Minimum optical phonon frequency, Poisson's ratio, Debye temperature and longitudinal speed of sound of crystals of space group C2/m

Listed below are 9 crystals of space group C2/m together with their minimum optical phonon frequency, Poisson's ratio, Debye temperature and longitudinal speed of sound. These values were obtained from calculations with PET-OMat-S performed in UPET.

```
crystal     min. optical phonon at Γ (cm⁻¹)  Poisson's ratio  elastic Debye temperature (K)  longitudinal speed of sound (km/s)
MnFeCo2                                 152            0.274                            459                                 5.6
Fe5Ni                                   146            0.310                            421                                 5.5
Hf2TaNb2C5                              124            0.228                            583                                 6.8
VGaO4                                   112            0.323                            504                                 6.7
V2Co3Cu3                                111            0.315                            448                                 5.8
Zr5HfN6                                 109            0.270                            573                                 7.1
Ca5SeS4                                 100            0.214                            413                                 6.0
ZrNbN2                                  -63            0.324                            541                                 7.2
Ti2VWO8                                -166            0.311                            590                                 7.5
```

Of the crystals in the table, MnFeCo2 had the highest minimum optical phonon frequency, at 152 cm⁻¹, and Ti2VWO8 the lowest, at -166 cm⁻¹. On the whole, the longitudinal speed of sound decreased as the minimum optical phonon frequency increased, so that crystals with a higher minimum optical phonon frequency mostly had a lower longitudinal speed of sound.

This did not hold for Hf2TaNb2C5 and V2Co3Cu3. The minimum optical phonon frequency of Hf2TaNb2C5, 124 cm⁻¹, exceeded that of V2Co3Cu3, 111 cm⁻¹, but the longitudinal speed of sound of Hf2TaNb2C5 was higher, at 6.8 km/s against 5.8 km/s. The crystals V2Co3Cu3 and Zr5HfN6 had nearly the same minimum optical phonon frequency (111 cm⁻¹ and 109 cm⁻¹) but clearly different values of longitudinal speed of sound (5.8 km/s and 7.1 km/s). Negative entries in the phonon frequency table represented imaginary frequencies. Their presence showed that the structure was unstable in this form.